### Computed distance to the site's neighbours and change in volume per atom of point defects in crystals that contain ruthenium

Calculations with SevenNet-0 in SevenNet gave distance to the site's neighbours and change in volume per atom for 9 point defects in crystals that contain ruthenium. The table collects the results.

| crystal | crystal structure | defect | mean distance to neighbours (Å) | change in volume (%) |
|---|---|---|---|---|
| Al12CuRu | Amm2 | Cd-doped, cell of 56 atoms | 2.98 | 1.421 |
| RhRu | P-3m1 | 25% Pt | 2.78 | 1.225 |
| TaRu3 | Cu3Au type | Au-doped, cell of 32 atoms | 2.81 | 0.869 |
| Ru4Si3Ge | R3 | As-doped, cell of 32 atoms | 2.77 | 0.476 |
| ThRu2Ge2 | I4/mmm | As-doped, cell of 25 atoms | 2.54 | 0.121 |
| TaRuN | P4/nmm | C-doped, cell of 24 atoms | 2.19 | -0.008 |
| Al4Ni2AgRu | R-3m | 25% Si | 2.71 | -0.248 |
| Al2RhRu | P4/mmm | 25% Mn | 2.66 | -0.262 |
| Ru | hcp | Co-doped, cell of 36 atoms | 2.66 | -0.512 |

The distance to the site's neighbours ranges from 2.19 Å for C-doped TaRuN to 2.98 Å for Cd-doped Al12CuRu. The change in volume per atom and the distance to the site's neighbours tend to rise together in this table. The tendency fails for C-doped TaRuN and Co-doped Ru. The change in volume per atom is -0.008 % for C-doped TaRuN and -0.512 % for Co-doped Ru. The distance to the site's neighbours is 2.19 Å for C-doped TaRuN and 2.66 Å for Co-doped Ru, so that of C-doped TaRuN is smaller. The comparison of As-doped ThRu2Ge2 with Al4Ni2AgRu with 25% Si gives one more exception. The change in volume per atom is 0.121 % for As-doped ThRu2Ge2 and -0.248 % for Al4Ni2AgRu with 25% Si, so As-doped ThRu2Ge2 has the larger value. The distance to the site's neighbours is 2.54 Å for As-doped ThRu2Ge2 and 2.71 Å for Al4Ni2AgRu with 25% Si, which makes it smaller for As-doped ThRu2Ge2.